# Densities of crystals that contain palladium

The following table gathers 6 crystals that contain palladium, together with their densities as calculated at the r2SCAN level in VASP. Keep in mind that the mean atomic mass needs no calculation at all: the formula alone determines it.

```
crystal       structure  density (g/cm³)  mean atomic mass (u)
La3Pd2              R-3            7.427                125.91
Pd6GeBi            R-3m           11.799                115.02
Y3Pd4               R-3            7.963                 98.91
AuPd3        Cu3Au type           13.738                129.06
Ni6Pd2Si7Ge          Pm            6.746                 52.14
Sr2PdPt3           R-3m           11.961                144.48
```

Of all the crystals here, AuPd3 has the highest density (13.738 g/cm³), while Ni6Pd2Si7Ge has the lowest (6.746 g/cm³). There is a general tendency in the table for the density to increase as the mean atomic mass increases. Not every pair follows the trend. Compare La3Pd2 and Pd6GeBi: the mean atomic mass is 125.91 u for La3Pd2 and 115.02 u for Pd6GeBi, while the density is 7.427 g/cm³ and 11.799 g/cm³, so here the density is lower for the crystal whose mean atomic mass is higher. For La3Pd2, the heavier atoms are outweighed by the room they take up, with a volume per atom of 28.2 Å³ against 16.2 Å³ for Pd6GeBi. Dividing mass by volume per atom then gives La3Pd2 the lower density.